For 10 point defects in crystals that contain zirconium, the change in volume per atom, substitution energy and distance to the site's neighbours were calculated with SevenNet-l3i5 using SevenNet. The results are given below.

| crystal | crystal structure | defect | change in volume (%) | substitution energy (eV) | mean distance to neighbours (Å) |
|---|---|---|---|---|---|
| Zr2TiSiO8 | I-4m2 | Bi-doped, cell of 48 atoms | 1.488 | 7.845 | 2.116 |
| ZrHfSi2O8 | I-4m2 | Sb-doped, cell of 36 atoms | 3.058 | 6.423 | 1.912 |
| Zr3InN2 | P6_3/mmc | P-doped, cell of 36 atoms | 2.055 | 1.401 | 2.506 |
| Zr3Hf2NbN6 | P2/m | C-doped, cell of 24 atoms | 0.512 | 1.224 | 2.269 |
| ZrSiS | Cmme | P-doped, +1.6% biaxial strain in the (110) plane, cell of 24 atoms | 0.233 | 1.004 | 2.678 |
| ZrHfGe2O8 | P422 | Y-doped, cell of 48 atoms | 1.301 | 0.822 | 2.346 |
| Zr2Au | I4/mmm | Ga-doped, cell of 27 atoms | −0.375 | 0.068 | 3.105 |
| Zr3HfCN3 | R3m | Sc-doped, cell of 32 atoms | −0.185 | −0.127 | 2.340 |
| Zr6CN3 | R3 | O-doped, cell of 30 atoms | −0.523 | −1.384 | 2.321 |
| ZrHfAl4C5 | R3m | N-doped, cell of 33 atoms | −0.917 | −3.017 | 2.054 |

The change in volume per atom ranges from −0.917 % for N-doped ZrHfAl4C5 to 3.058 % for Sb-doped ZrHfSi2O8. As a rule, though with exceptions, the crystals with a higher substitution energy also have a larger change in volume per atom. Bi-doped Zr2TiSiO8 and Sb-doped ZrHfSi2O8 run against this tendency: Bi-doped Zr2TiSiO8 has the higher substitution energy (7.845 eV against 6.423 eV), yet its change in volume per atom is smaller (1.488 % against 3.058 %). The defects considered are neutral. Their energies are given relative to the pure elements as the source and sink of atoms.